A comparison of change in volume per atom and distance to the site's neighbours across point defects in crystals that contain boron

Calculations with PET-MAD-S 1.6 in UPET provide the change in volume per atom and distance to the site's neighbours of the 14 point defects in crystals that contain boron shown in the table below.

| crystal | crystal structure | defect | change in volume (%) | mean distance to neighbours (Å) |
|---|---|---|---|---|
| WB2 | P6_3/mmc | 4.17% Cl | 16.9 | 2.491 |
| InBAsN | P3m1 | 25% S | 6.8 | 1.923 |
| AlB2Sb3 | Imm2 | Ge-doped, cell of 30 atoms | 3.3 | 2.614 |
| B2PN | P3m1 | Te-doped, cell of 48 atoms | 3.0 | 2.086 |
| BN | I-4m2 | 6.25% Si, −2% biaxial strain in the (001) plane | 1.7 | 1.669 |
| Al3B4PN6 | Imm2 | 8.33% C | 1.6 | 1.645 |
| AlGa2BAs4 | P3m1 | Cd-doped, cell of 72 atoms | 0.6 | 2.533 |
| GaBAs2 | R3m | Al-doped, cell of 28 atoms | 0.2 | 2.365 |
| CaB6 | Pm-3m | Na-doped, cell of 28 atoms | −0.2 | 3.033 |
| InBP2 | R3m | Si-doped, cell of 28 atoms | −1.1 | 1.958 |
| Mo5B6 | Cmmm | 10% V | −1.2 | 2.313 |
| ThTiB4 | Cmmm | 6.25% C | −1.3 | 1.865 |
| OsB2 | Pmmn | 25% C | −1.9 | 1.624 |
| YB2 | P6/mmm | Hf-doped, cell of 24 atoms | −2.9 | 2.632 |

Comparing the distance to the site's neighbours with the change in volume per atom across the table reveals no consistent pattern. At the extremes of the table are WB2 with 4.17% Cl, whose change in volume per atom of 16.9 % is the largest change in volume per atom listed, and Hf-doped YB2, whose change in volume per atom of −2.9 % is the smallest change in volume per atom.